Calculated volume per atom and density for crystals that contain sulfur

We calculate the volume per atom and density of 17 crystals that contain sulfur with r2SCAN in the unnamed code and collect the values in the table below. The formula alone fixes the mean atomic mass, so it is not a calculated result.

| crystal | volume per atom (Å³) | density (g/cm³) | mean atomic mass (u) |
|---|---|---|---|
| HfS (WC type) | 17.12 | 10.21 | 105.3 |
| CdPb3S4 (Pm-3m) | 25.15 | 7.12 | 107.8 |
| CdHg2S3 (P3m1) | 25.82 | 6.54 | 101.6 |
| InCuSeS (Pmm2) | 22.84 | 5.26 | 72.3 |
| TiAgS2 (R3m) | 17.64 | 5.18 | 55.0 |
| CdCu2SnSeS3 (Cm) | 21.99 | 5.04 | 66.7 |
| CuGeAsS (R3m) | 20.05 | 5.03 | 60.8 |
| CaSn3Se2S2 (P4/mmm) | 25.68 | 5.00 | 77.3 |
| AlGaAg2S4 (P3m1) | 18.61 | 4.91 | 55.1 |
| In2Se2S (Imm2) | 29.01 | 4.80 | 83.9 |
| MgCd3Se2S2 (P3m1) | 26.40 | 4.59 | 72.9 |
| CdZnS2 (P3m1) | 22.38 | 4.49 | 60.5 |
| ZrTiS4 (P2/c) | 22.13 | 3.34 | 44.6 |
| Mg3SeS2 (Cmcm) | 18.64 | 3.21 | 36.0 |
| Zr2BiAs3S12 (Pm) | 29.39 | 3.14 | 55.6 |
| LaSc2S4Br (P4/mmm) | 29.51 | 3.07 | 54.6 |
| Al4AsPS3 (P-6m2) | 19.37 | 2.95 | 34.4 |

A higher density tends to go with a higher mean atomic mass. Compare TiAgS2 with MgCd3Se2S2: TiAgS2 has the higher density (5.18 g/cm³ versus 4.59 g/cm³) but the lower mean atomic mass (55.0 u versus 72.9 u). The volume per atom explains the result. For MgCd3Se2S2 it is 26.40 Å³, for TiAgS2 only 17.64 Å³. This difference more than makes up for the heavier atoms of MgCd3Se2S2, so MgCd3Se2S2 has the lower density. CdCu2SnSeS3 and In2Se2S form one more exception. CdCu2SnSeS3 has the higher density, 5.04 g/cm³ against 4.80 g/cm³, but the mean atomic mass of CdCu2SnSeS3, at 66.7 u, is lower than the 83.9 u we find for In2Se2S. In2Se2S has heavier atoms than CdCu2SnSeS3, yet it is less dense. The reason is the larger volume per atom of In2Se2S, 29.01 Å³ compared with 21.99 Å³, and density is mass per volume. Of all entries, HfS reaches the highest density (10.21 g/cm³), while Al4AsPS3 stays at the lowest (2.95 g/cm³).